Here we look at 9 crystals of space group F-43m that contain nitrogen. For each one, the lattice parameter a and minimum optical phonon frequency were computed with PET-OMAD-S, using UPET 0.3.1, and the results are collected in the table.

```
crystal	a (Å)	min. optical phonon at Γ (cm⁻¹)
ZrSi5N8	8.0265	229
CsRbW4N12	10.5345	-223
TiSn5N8	8.9495	99
HfSi5N8	8.0118	189
GeSn5N8	8.9110	94
Si5PbN8	8.0579	188
Hf5GeN8	8.8778	67
ZrSn5N8	9.0561	104
HfSn5N8	9.0373	105
```

The highest minimum optical phonon frequency belongs to ZrSi5N8 (229 cm⁻¹), the lowest to CsRbW4N12 (-223 cm⁻¹). Sort the rows by lattice parameter a and the minimum optical phonon frequency mostly drops as you go, so a larger lattice parameter a usually means a lower minimum optical phonon frequency. Not every pair follows this rule. ZrSn5N8 has a larger lattice parameter a than Hf5GeN8 (9.0561 Å against 8.8778 Å), yet its minimum optical phonon frequency is higher: 104 cm⁻¹ against 67 cm⁻¹. HfSn5N8 and GeSn5N8 break the trend as well: HfSn5N8 has the larger lattice parameter a (9.0373 Å against 8.9110 Å), yet its minimum optical phonon frequency of 105 cm⁻¹ is higher than the 94 cm⁻¹ of GeSn5N8. Splitting the table helps here. Crystals that contain silicon, 3 in all, average 202 cm⁻¹ in minimum optical phonon frequency, and the rest average 41 cm⁻¹. In TiSn5N8 99 cm⁻¹, ZrSn5N8 104 cm⁻¹, HfSn5N8 105 cm⁻¹, a single element is replaced by the next one down its group each time, and the minimum optical phonon frequency goes up with each replacement.

A negative number among the phonon frequencies is the usual way of writing an imaginary frequency. If you see one, you can conclude that the structure, as given, is not stable.